Computed values for crystals that contain ruthenium: elastic constant C44 and Poisson's ratio

Calculations with PET-OMat-S in UPET 0.3.1 gave the elastic constant C44 and Poisson's ratio of 14 crystals that contain ruthenium. The table below shows the results.

```
crystal	structure	C44 (GPa)	Poisson's ratio
NiIrRu	I4mm	182.36	0.2635
Co3RuSi8	Pm-3m	83.90	0.3323
Al3NiIrRu	P3m1	76.57	0.2993
RuSi	P2_13	123.32	0.3032
Al4RhRu3	Im-3m	116.91	0.2802
Ti4Co4NiRu	P4/mmm	74.43	0.3055
Ru4BiP	P4mm	32.05	0.3851
Ni3Ru2Si10	I4/mmm	52.69	0.3945
SrRuO3	cubic perovskite	57.43	0.3220
Ni3PtRu4	P4/mmm	167.92	0.3023
CoRu2Si6	P-3m1	62.16	0.3903
RuWN	P4/nmm	78.54	0.3125
Al4Co2AgRu	I4/mmm	104.04	0.2828
TaAl2Ru3	P4/mmm	98.72	0.2740
```

Among these crystals, the Poisson's ratio is highest for Ni3Ru2Si10 and lowest for NiIrRu. The values are 0.3945 and 0.2635. Crystals with a higher elastic constant C44 mostly have a lower Poisson's ratio.

Compare Ni3PtRu4 and TaAl2Ru3. The elastic constant C44 is 167.92 GPa for Ni3PtRu4 and 98.72 GPa for TaAl2Ru3. The Poisson's ratio is 0.3023 for Ni3PtRu4 and 0.2740 for TaAl2Ru3. So Ni3PtRu4 has the higher elastic constant C44 but the higher Poisson's ratio. The elastic constant C44 of Co3RuSi8, 83.90 GPa, is higher than the 74.43 GPa of Ti4Co4NiRu. Even so, the Poisson's ratio of Co3RuSi8 is higher, at 0.3323 compared with 0.3055 for Ti4Co4NiRu. This is also an exception. Averaged over the 4 crystals that contain silicon, the Poisson's ratio is 0.3551. Averaged over the others, it is 0.3027.

These calculations do not tell whether each crystal can be made. Some are known only on paper.